# Calculated distance to the site's neighbours and change in volume per atom of point defects in crystals that contain silicon

Using UPET with PET-OMat-S+D3(BJ), the distance to the site's neighbours and change in volume per atom were calculated for 17 point defects in crystals that contain silicon, and the table below gives the values.

```
crystal     crystal structure                                                                defect  mean distance to neighbours (Å)  change in volume (%)
BaCuSi2P3              P2_1/m                                            La-doped, cell of 42 atoms                           3.1970                 -2.61
CoSi                    P2_13                                            Al-doped, cell of 32 atoms                           2.5363                  0.56
Ti2Pt2SiGe              P-4m2                                            Cu-doped, cell of 48 atoms                           2.4857                 -0.72
SiGe5N8                    Pm                                            Se-doped, cell of 28 atoms                           2.4674                  3.12
SiSn6O8                 F-43m                                            Tl-doped, cell of 30 atoms                           2.4093                  0.65
Mg2SiO4                 P-3m1                                                                25% Na                           2.2647                  4.60
Si7SnC8                    Cm                                            Sb-doped, cell of 32 atoms                           2.0862                  2.54
SiC                    P6_3mc                                                              12.5% Sn                           2.0820                  6.42
Si5SnC6                  P3m1                                            Ga-doped, cell of 48 atoms                           2.0057                  0.76
ZnSiN2                    R3m  Li-doped, +0.8% biaxial strain in the (0001) plane, cell of 28 atoms                           1.9532                 -0.27
Si5GeN8                  R-3m                                             C-doped, cell of 28 atoms                           1.9143                  1.08
Zn2SiSnN4                  Pc                                                              12.5% Al                           1.9114                 -0.84
Si3N4                   I-43d                                            Ge-doped, cell of 28 atoms                           1.8447                  1.48
Y2Si2O7                P2_1/m                                            Ga-doped, cell of 44 atoms                           1.8419                  0.95
In2SiGeO7                  Cm                                             F-doped, cell of 33 atoms                           1.6957                  1.33
Si5SnN8                    Pm                                             O-doped, cell of 28 atoms                           1.6538                 -0.70
AlAgSiO4                  I-4                                             B-doped, cell of 35 atoms                           1.4856                 -3.32
```

With 6.42 %, SiC with 12.5% Sn shows the largest change in volume per atom of the set, whereas B-doped AlAgSiO4, at -3.32 %, shows the smallest change in volume per atom. Here, distance to the site's neighbours and change in volume per atom vary without any clear connection between them.